For 17 crystals of space group Cm, the volumes per atom were calculated with PBE, using GPAW 26.7.0, and are summarised in the table. Mean atomic masses were determined from the formulae and are not outputs of the calculations.

```json
[
  {"crystal": "Al2GaInN4", "volume per atom (Å³)": 12.33, "mean atomic mass (u)": 36.82},
  {"crystal": "GaAlAs2", "volume per atom (Å³)": 23.79, "mean atomic mass (u)": 61.64},
  {"crystal": "Al3In3Bi3As2P", "volume per atom (Å³)": 30.62, "mean atomic mass (u)": 102.76},
  {"crystal": "Si8GeC3", "volume per atom (Å³)": 16.34, "mean atomic mass (u)": 27.78},
  {"crystal": "Al7Ga2As6P3", "volume per atom (Å³)": 22.74, "mean atomic mass (u)": 48.38},
  {"crystal": "MgCd5O6", "volume per atom (Å³)": 15.99, "mean atomic mass (u)": 56.86},
  {"crystal": "GaB5As6", "volume per atom (Å³)": 15.41, "mean atomic mass (u)": 47.78},
  {"crystal": "TaSi4C5", "volume per atom (Å³)": 11.35, "mean atomic mass (u)": 35.33},
  {"crystal": "InAlN2", "volume per atom (Å³)": 13.15, "mean atomic mass (u)": 42.45},
  {"crystal": "InBSb2", "volume per atom (Å³)": 22.48, "mean atomic mass (u)": 92.29},
  {"crystal": "ZrTi3O8", "volume per atom (Å³)": 12.90, "mean atomic mass (u)": 30.23},
  {"crystal": "TaMoAs4", "volume per atom (Å³)": 17.80, "mean atomic mass (u)": 96.10},
  {"crystal": "SnPb3TeSe3", "volume per atom (Å³)": 31.32, "mean atomic mass (u)": 138.10},
  {"crystal": "AlGa2Sb3", "volume per atom (Å³)": 29.95, "mean atomic mass (u)": 88.62},
  {"crystal": "NbMoAs4", "volume per atom (Å³)": 17.78, "mean atomic mass (u)": 81.42},
  {"crystal": "ZnCdHg3Te4Se", "volume per atom (Å³)": 33.69, "mean atomic mass (u)": 136.89},
  {"crystal": "MgCdTe2", "volume per atom (Å³)": 35.17, "mean atomic mass (u)": 97.98}
]
```

A general tendency is seen: as the mean atomic mass becomes higher, the volume per atom mostly becomes larger too. An exception is seen for Al2GaInN4 and Si8GeC3: Al2GaInN4 has the higher mean atomic mass of the two (36.82 u against 27.78 u), yet its volume per atom is smaller (12.33 Å³ against 16.34 Å³).

The densities here are likely slightly too low, since PBE usually gives volumes slightly larger than measured. These results do not show that every crystal listed can be made. Some of them exist only on paper.